## Results for crystals of three elements: Poisson's ratio and volume per atom

The table below lists the Poisson's ratio and volume per atom of 9 crystals of three elements, which we calculate with PET-OMat-S in UPET.

```
crystal	structure	Poisson's ratio	volume per atom (Å³)
HgAsSe2	R-3m	0.39	23.853
CoNi4Si10	I4/m	0.36	13.139
FeCo3Pt2	P3m1	0.35	12.821
AlNiCu3	R3m	0.34	12.204
La2ZnAu	P4/mmm	0.33	26.810
ZnHgSe2	P6_3mc	0.32	27.085
FeCo3Ni	Cm	0.30	11.013
TaRh6W	P4/mmm	0.26	14.561
Ga3InP4	P-43m	0.25	22.211
```

HgAsSe2 has the highest Poisson's ratio in the table, 0.39, and Ga3InP4 has the lowest, 0.25. Across the table, the Poisson's ratio gives no clear indication of the volume per atom.